Table of density of states near the Fermi level and work function for films with (0001) faces that contain indium

For 6 films with (0001) faces that contain indium, the density of states near the Fermi level and work function were calculated with PBE in SIESTA 5.4.2 and collected in the table below.

```
crystal         crystal structure                     film  DOS within 0.2 eV of the Fermi level (states/eV per atom)  work function (eV)
In3Ni2(0001)                P-3m1                    5.4 Å                                                       0.70                4.18
In(0001)                     R-3m                   14.2 Å                                                       0.48                3.64
Ga2InPt2(0001)                  –  10 Å, In at the surface                                                       0.44                3.56
LiIn2(0001)             CdI2 type                   21.7 Å                                                       0.41                3.90
In3Pd2(0001)                P-3m1                   16.9 Å                                                       0.38                3.94
In2Ag3(0001)                    –  12 Å, In at the surface                                                       0.32                3.67
```

Of the crystals listed, In3Ni2(0001) had the highest density of states near the Fermi level, 0.70 states/eV per atom, and In2Ag3(0001) had the lowest density of states near the Fermi level, 0.32 states/eV per atom. In these data, the work function did not follow the density of states near the Fermi level in any recognisable way.